Calculations with PBE in VASP gave the band gaps shown here for 10 crystals of space group C2/m. Structures: relaxed with PBEsol prior to the calculations reported here. The mean atomic mass derives from the composition alone and was not part of the calculations.

| crystal | band gap (eV) | mean atomic mass (u) |
|---|---|---|
| HgMo4Pb | 0.000 | 132 |
| AlCu | 0.000 | 45 |
| Pt3Se4S2 | 0.000 | 107 |
| Pb6SeS5 | 0.241 | 124 |
| LiNbS3 | 0.454 | 39 |
| BaSrCd4P4 | 0.873 | 80 |
| YSc2In3N6 | 1.895 | 51 |
| Al3InN4 | 3.092 | 31 |
| ZrGeO4 | 3.715 | 38 |
| Li3Al2GaO6 | 5.233 | 20 |

The 3 crystals that contain sulfur have a mean band gap of 0.232 eV, the remaining ones a mean of 2.115 eV. Crystals with a higher mean atomic mass tend to have a smaller band gap. An exception is Pb6SeS5: its mean atomic mass is higher than that of AlCu (124 u against 45 u), but its band gap is larger (0.241 eV against 0.000 eV).